## Crystals of space group Ccc2: calculated lattice parameter b, maximum atomic spin moment and lattice parameter a

The table below lists the calculated lattice parameter b, maximum atomic spin moment and lattice parameter a of 18 crystals of space group Ccc2. All values were obtained with PBE+U in VASP 6.6.1.

```
crystal   b (Å)  max. spin moment of an atom (μB)  a (Å)
CaAlFeO4  16.72                              4.22   8.22
CaCoCO4   15.43                              2.60   8.66
MgCoBO4   14.64                              2.92   8.20
CaMnBO4   16.16                              3.88   8.23
CaVBO4    15.70                              1.91   8.52
MnGaBO4   14.98                              4.65   8.17
CrCdBO4   15.73                              2.92   8.39
CaNiBO4   15.46                              2.06   8.52
MnAlBO4   14.69                              4.65   8.08
SrFeBO4   16.18                              4.18   8.86
FeHgBO4   14.84                              4.20   8.86
NiPbBO4   16.02                              1.88   8.47
SrCrBO4   15.71                              2.98   8.82
MgGaFeO4  16.27                              4.26   8.56
CaFeBO4   15.64                              4.18   8.51
CaCrBO4   16.01                              2.92   8.41
MgCrBO4   14.42                              2.87   8.46
SrNiCO4   13.66                              1.76   9.30
```

Within this table, the lattice parameter b and the maximum atomic spin moment show no clear relation to each other. The largest lattice parameter b in the table belongs to CaAlFeO4 (16.72 Å), and the smallest belongs to SrNiCO4 (13.66 Å). The lattice parameter b of SrCrBO4 (15.71 Å) is close to that of CaFeBO4 (15.64 Å), whereas their maximum atomic spin moment is clearly different (2.98 μB and 4.18 μB).